In VASP, with rev-vdW-DF2, the lattice parameter a and formation energy were calculated for 15 crystals of space group P-3m1 that contain carbon, and the table reports the results. From the formula alone follows the mean atomic mass, which is therefore not a calculated quantity.

| crystal | a (Å) | mean atomic mass (u) | formation energy (eV/atom) |
|---|---|---|---|
| Tl2HgC2 | 3.572 | 127 | 1.65 |
| GePbC | 3.854 | 97 | 0.87 |
| CaTl2C2 | 3.866 | 95 | 0.92 |
| MgTl2C2 | 3.673 | 91 | 1.24 |
| GaCI | 3.532 | 70 | 0.18 |
| GeSnC | 3.724 | 68 | 0.60 |
| SiPbC2 | 3.351 | 65 | 1.05 |
| TiTaNbC3 | 3.136 | 60 | -0.76 |
| AgAuB2C2 | 2.756 | 58 | 0.33 |
| GaCBr | 3.422 | 54 | -0.05 |
| SiSnC2 | 3.494 | 43 | 0.84 |
| GaCCl | 3.316 | 39 | -0.19 |
| SiGeC | 3.065 | 38 | 0.13 |
| NbSiC2 | 3.492 | 36 | 0.13 |
| GeSiC2 | 3.214 | 31 | 0.50 |

At 3.866 Å, the lattice parameter a of CaTl2C2 is the largest in the set. That of AgAuB2C2, 2.756 Å, is the smallest. The mean atomic mass and the lattice parameter a tend to rise together: crystals with a higher mean atomic mass mostly show a larger lattice parameter a. Compare TiTaNbC3 and NbSiC2. Although the mean atomic mass of TiTaNbC3 is higher (60 u against 36 u), its lattice parameter a (3.136 Å) is smaller than the 3.492 Å of NbSiC2. Averaged over the 3 crystals that contain thallium, the lattice parameter a comes to 3.704 Å. For the others the mean is 3.363 Å.